# Films that contain mercury: calculated electron affinity, ionisation energy and minimum direct gap

For this numerical experiment the electron affinity, ionisation energy and minimum direct gap of 11 films that contain mercury were calculated with PBE+D3(BJ), using CP2K, and the results are collected in the following table. The structures used here were not relaxed in the present calculations but had previously been relaxed with PBEsol.

| crystal | crystal structure | film | electron affinity (eV) | ionisation energy (eV) | minimum direct gap (eV) |
|---|---|---|---|---|---|
| Hg2SeS(11-20) | P3m1 | 8.5 Å | 4.57 | 5.494 | 0.924 |
| Cd2HgSeS2(11-20) | P3m1 | 8.4 Å | 4.43 | 5.708 | 1.283 |
| Zn3HgS4(11-20) | P3m1 | 9.6 Å | 4.07 | 5.793 | 1.721 |
| Zn2HgSe3(100) | Imm2 | 6.1 Å | 4.06 | 5.507 | 1.450 |
| Hg2TeSe(11-20) | P3m1 | 6.7 Å | 3.98 | 5.236 | 1.266 |
| HgZnTe2(11-20) | R3m | 6.7 Å | 3.87 | 4.995 | 1.124 |
| Hg5Te4Se(010) | Cm | 4.6 Å | 3.32 | 4.794 | 1.472 |
| ZnCd3HgTe5(010) | Cm | 4.5 Å | 3.28 | 5.196 | 1.912 |
| Mg5Zn3Hg2O10(11-20) | – | 8 Å, Hg at the surface | 3.22 | 4.912 | 1.865 |
| ZnCdHgTe3(11-20) | P3m1 | 4.5 Å | 3.07 | 5.193 | 2.119 |
| K2HgO2(100) | I4/mmm | 5.8 Å | 2.55 | 3.023 | 0.472 |

The calculated electron affinity reaches its largest value for Hg2SeS(11-20), namely 4.57 eV, and its smallest for K2HgO2(100), namely 2.55 eV. The electron affinity and the ionisation energy broadly rise together: crystals whose electron affinity is larger usually also have a higher ionisation energy. One pair that departs from this trend is Hg5Te4Se(010) and ZnCdHgTe3(11-20). Although the electron affinity of Hg5Te4Se(010) is larger (3.32 eV compared with 3.07 eV), its ionisation energy of 4.794 eV is lower than the 5.193 eV found for ZnCdHgTe3(11-20). If only the 3 crystals that contain sulfur are considered, the average electron affinity is 4.36 eV, whereas the other crystals give an average of 3.42 eV.